The table gives calculated effective electron mass and minimum direct gap for 6 crystals with the cubic perovskite structure. The calculations were done in FLEUR at the PW91 level. For the crystal structures we relied on a previous relaxation done with PBEsol.

| crystal | electron mass (mₑ) | minimum direct gap (eV) |
|---|---|---|
| CsCdF3 | 0.408 | 4.588 |
| YAlO3 | 0.460 | 3.504 |
| PbZrO3 | 0.276 | 2.469 |
| LaAlO3 | 0.570 | 3.675 |
| HfPbO3 | 0.272 | 2.484 |
| KMgF3 | 0.519 | 7.680 |

Looking at the minimum direct gap, the two ends are KMgF3 (7.680 eV) and PbZrO3 (2.469 eV). Crystals with a larger minimum direct gap mostly also have a larger effective electron mass. CsCdF3 and YAlO3 depart from this pattern. The minimum direct gap is larger for CsCdF3 (4.588 eV) than for YAlO3 (3.504 eV), yet the effective electron mass of CsCdF3, at 0.408 mₑ, is smaller than the 0.460 mₑ found for YAlO3.